# Point defects in crystals that contain carbon, calculated density of states near the Fermi level and maximum shift of a host atom

The table lists density of states near the Fermi level and maximum shift of a host atom for 10 point defects in crystals that contain carbon, calculated with r2SCAN in VASP.

```
crystal	crystal structure	defect	DOS within 0.4 eV of the Fermi level (states/eV per atom)	max. shift of a host atom (Å)
Si2GeC	P3m1	H interstitial, cell of 33 atoms	0.128	0.511
Ge3C	R3m	Ge vacancy (next to 1 C), cell of 27 atoms	0.144	0.510
Si7C	Amm2	Si vacancy (site 5 of 5), cell of 31 atoms	0.161	0.477
Hf4C3N	Pm-3m	O interstitial, cell of 33 atoms	0.151	0.319
SiGe2C	P-4m2	Si-on-C antisite, cell of 32 atoms	0.046	0.295
Ta2NbC3	P-3m1	C interstitial, cell of 25 atoms	0.305	0.280
Ta2Nb2CN3	P3m1	Ta vacancy (next to 6 N), cell of 31 atoms	0.307	0.150
Hf4CN3	R-3m	Hf vacancy (next to 3 C and 3 N), cell of 31 atoms	0.226	0.124
HfTaAlC	P-3m1	Ta-on-Al antisite, cell of 32 atoms	0.369	0.066
TaNbC	P3m1	C vacancy, cell of 26 atoms	0.426	0.049
```

The density of states near the Fermi level of the C vacancy in TaNbC, 0.426 states/eV per atom, is the highest in the table. That of the Si-on-C antisite in SiGe2C, 0.046 states/eV per atom, is the lowest. Density of states near the Fermi level tends to be lower where maximum shift of a host atom is larger.

One exception: the maximum shift of a host atom of the Ge vacancy in Ge3C is larger than that of the Si-on-C antisite in SiGe2C, 0.510 Å against 0.295 Å, yet its density of states near the Fermi level, 0.144 states/eV per atom, is higher than 0.046 states/eV per atom. Density of states near the Fermi level averages 0.352 states/eV per atom over the 4 crystals that contain tantalum and 0.143 states/eV per atom over the remaining ones.